This entry collects minimum direct gaps of 10 crystals that contain phosphorus. We calculated everything with HSE06, using VASP. The structures used here were relaxed with PBEsol first. The mean atomic mass is not a calculated result. It follows directly from the formula.

| crystal | structure | mean atomic mass (u) | minimum direct gap (eV) |
|---|---|---|---|
| Li2MgPbAsPO8 | P3 | 34.23 | 6.221 |
| B5As2P3 | R3m | 29.68 | 3.512 |
| Al5As2P3 | R3m | 37.77 | 3.127 |
| Al5As2P3 | I-4m2 | 37.77 | 2.320 |
| Ga5As2P3 | Cm | 59.14 | 2.269 |
| Ca3AsP | Pmm2 | 45.23 | 2.167 |
| Al4SbAs2P | Pm | 51.31 | 1.467 |
| B2SbP | P-4m2 | 43.59 | 1.294 |
| In2AsP | Pmm2 | 83.88 | 0.944 |
| ZnSnAsP | P3m1 | 72.50 | 0.569 |

Of all crystals in the table, Li2MgPbAsPO8 has the largest minimum direct gap (6.221 eV) and ZnSnAsP the smallest minimum direct gap (0.569 eV). There is a general tendency for a higher mean atomic mass to come with a smaller minimum direct gap. Ga5As2P3 and B2SbP don't fit this. The mean atomic mass of Ga5As2P3 is higher (59.14 u vs. 43.59 u), but its minimum direct gap of 2.269 eV is larger than the 1.294 eV of B2SbP.